# The ionisation energy, minimum direct gap and electron affinity of films with (001) faces that contain germanium

The table below lists the ionisation energy, minimum direct gap and electron affinity of 12 films with (001) faces that contain germanium, all calculated with HSE06 in VASP. Prior to the calculations reported here, each structure was relaxed with PBE.

```
crystal	crystal structure	film	ionisation energy (eV)	minimum direct gap (eV)	electron affinity (eV)
Si3Ge(001)	Cmcm	7.8 Å, H-capped	5.116	1.91	3.21
Ge(001)	diamond	10.1 Å, H-capped	5.114	1.81	3.30
TiGe2O6(001)	C2	11.7 Å	9.521	5.86	3.67
Si2GeN4(001)	P2_1/m	13.6 Å	6.603	2.67	3.96
SiGeO4(001)	P2_1/c	9.4 Å	8.490	4.37	4.12
Ru2SiGe(001)	P2_1	9.7 Å	4.923	0.56	4.51
Si2GeO6(001)	–	8 Å, Ge at the surface	7.587	2.86	4.72
Ge5Se2O8(001)	–	9 Å, Se at the surface	7.066	2.35	4.74
Ge5S2O8(001)	–	9 Å, S at the surface	7.754	2.73	5.03
GeO2(001)	–	9 Å, O at the surface	9.303	3.57	5.74
GeSnO4(001)	P2/c	7.6 Å	8.568	2.31	6.26
Ge2Sn3O10(001)	–	8 Å, Ge at the surface	8.657	2.14	6.69
```

Broadly speaking, the minimum direct gap and the ionisation energy rise together, though there are some exceptions. Si2GeO6(001) and Ge2Sn3O10(001) are a case where the tendency fails, since Si2GeO6(001) has the larger minimum direct gap (2.86 eV compared with 2.14 eV) but an ionisation energy that is lower (7.587 eV compared with 8.657 eV). Looking at the minimum direct gap, the two ends of the range are TiGe2O6(001) at 5.86 eV and Ru2SiGe(001) at 0.56 eV. The mean minimum direct gap is 3.27 eV for the 8 crystals that contain oxygen and 1.74 eV for all the others.